**Computed maximum gap near the Fermi level and maximum atomic spin moment for point defects in crystals that contain germanium**

Here are 10 point defects in crystals that contain germanium, each with its maximum gap near the Fermi level and maximum atomic spin moment. The numbers come from calculations with PBEsol, run in CP2K 2026.2. The geometries used here were relaxed in advance with r2SCAN.

<table>
<tr><th>crystal</th><th>crystal structure</th><th>defect</th><th>max. gap near the Fermi level (eV)</th><th>max. spin moment of an atom (μB)</th></tr>
<tr><td>Si3Ge3N8</td><td>Cc</td><td>Ge vacancy (site 1 of 3), cell of 27 atoms</td><td>2.532</td><td>0.97</td></tr>
<tr><td>Si2Ge3SnN8</td><td>Pm</td><td>C-doped, cell of 28 atoms</td><td>1.515</td><td>0.81</td></tr>
<tr><td>Al2SiGeO7</td><td>Cm</td><td>Sb-doped, cell of 44 atoms</td><td>1.657</td><td>0.56</td></tr>
<tr><td>GeO2</td><td>P4_12_12</td><td>In-doped, cell of 24 atoms</td><td>2.245</td><td>0.50</td></tr>
<tr><td>Si5GeN8</td><td>Cc</td><td>N vacancy (site 4 of 8), cell of 27 atoms</td><td>1.827</td><td>0.47</td></tr>
<tr><td>TlGeI3</td><td>Cmcm</td><td>Ge-on-I antisite (site 2 of 2), cell of 30 atoms</td><td>0.783</td><td>0.41</td></tr>
<tr><td>ZrSi4GeN8</td><td>I-4</td><td>N vacancy (next to 2 Si), cell of 27 atoms</td><td>0.762</td><td>0.30</td></tr>
<tr><td>SiGeN2O</td><td>Cm</td><td>Al-doped, cell of 35 atoms</td><td>3.563</td><td>0.26</td></tr>
<tr><td>Mg2GeO4</td><td>spinel</td><td>Bi-doped, cell of 56 atoms</td><td>1.529</td><td>0.25</td></tr>
<tr><td>ZrHfGe2O8</td><td>P422</td><td>Y-doped, cell of 48 atoms</td><td>3.603</td><td>0.04</td></tr>
</table>

The Ge vacancy in Si3Ge3N8 has the largest maximum atomic spin moment in the table. The smallest belongs to Y-doped ZrHfGe2O8. There is no clear link between the maximum atomic spin moment and the maximum gap near the Fermi level in these crystals. On average, the maximum atomic spin moment is 0.32 μB for the 5 crystals that contain oxygen. For the rest, it is 0.59 μB.